# Maximum atomic spin moment and density of states near the Fermi level for point defects in crystals that contain manganese, as calculated

Here we collect 16 point defects in crystals that contain manganese together with their maximum atomic spin moment and density of states near the Fermi level. Every value was calculated with LDA, using VASP. We did not relax the structures with the same method: that step had already been done with PBEsol.

```
crystal	crystal structure	defect	max. spin moment of an atom (μB)	DOS within 0.4 eV of the Fermi level (states/eV per atom)
Hf2Mn	Fd-3m	Hf vacancy (14-fold site), cell of 23 atoms	1.01	1.076
MnFe	CsCl type	6.25% Ni	1.62	1.573
MnFe2NiB2	Fmm2	Cu-doped, cell of 36 atoms	1.92	0.898
Mn3Fe3Co2	P-4m2	16.7% Ni	2.41	1.420
MnFe2Co4Ni5	Pmmm	25% Cu	2.65	1.167
CsMn2P2	I4/mmm	Ba-doped, cell of 25 atoms	1.66	0.800
MnSi	P2_13	Si-on-Mn antisite, cell of 32 atoms	0.72	0.862
MnS2	Fd-3m	25% Cr	2.55	0.583
MnAlCo2	Heusler	12.5% Ni	2.62	0.635
Mn3Te2Se	P-3m1	Mn vacancy (next to 3 Se and 3 Te), cell of 23 atoms	3.81	0.825
MnCo2Sn	Heusler	Rh-doped, cell of 32 atoms	3.07	0.523
MnFe3Ni12	P4/mmm	close pair of Co dopants, cell of 16 atoms	2.74	1.098
MnFeNi4Pd2	Pm	25% Pt	3.45	1.004
MnFeCo2Ni4	Pmm2	25% Cu	2.91	1.076
Mn2Co2N	Cmmm	O-doped, cell of 25 atoms	2.43	1.002
MnAlGe	P4/nmm	Ge vacancy, cell of 23 atoms	1.88	0.596
```

For these crystals, the maximum atomic spin moment does not rise or fall in any regular way with the density of states near the Fermi level. Of all the crystals in the table, MnFe with 6.25% Ni has the highest density of states near the Fermi level, 1.573 states/eV per atom, and Rh-doped MnCo2Sn the lowest, 0.523 states/eV per atom.